## Calculated density of states near the Fermi level and net spin moment per atom of crystals of space group Cmmm that contain platinum

For 10 crystals of space group Cmmm that contain platinum, the table gives density of states near the Fermi level and net spin moment per atom as calculated with PBEsol in SIESTA 5.4.2. Unlike the other columns, the mean atomic mass comes from the formula, not from the calculations. These calculations say nothing about whether each crystal can be made, and a few exist only on paper.

| crystal | mean atomic mass (u) | DOS within 0.2 eV of the Fermi level (states/eV per atom) | net moment per atom (μB) |
|---|---|---|---|
| Fe2Ni2PdPt3 | 115 | 0.8 | 1.151 |
| Fe7Pt | 73 | 0.9 | 2.105 |
| MnPt5 | 172 | 1.0 | 0.758 |
| Fe2CoNi2Pt3 | 109 | 0.6 | 1.276 |
| TiPt2 | 146 | 1.0 | 0.085 |
| Fe4Co5Pt | 71 | 0.9 | 1.948 |
| MnFe2Ni2Pt3 | 109 | 0.9 | 1.444 |
| Co2NiPt3 | 127 | 1.1 | 0.936 |
| Fe3Co4Pt | 75 | 0.6 | 1.899 |
| Fe2Ni2Pt3Rh | 115 | 0.8 | 1.180 |

On the whole, the crystals with a higher mean atomic mass are those with a smaller net spin moment per atom, with some exceptions. Against the trend, the net spin moment per atom of Fe7Pt (2.105 μB) is larger than that of Fe4Co5Pt (1.948 μB), even though the mean atomic mass of Fe7Pt is higher, 73 u against 71 u. At the top of the range, Fe7Pt reaches a net spin moment per atom of 2.105 μB. At the bottom stands TiPt2 with 0.085 μB. The 7 crystals that contain iron have a mean net spin moment per atom of 1.572 μB, the others one of 0.593 μB.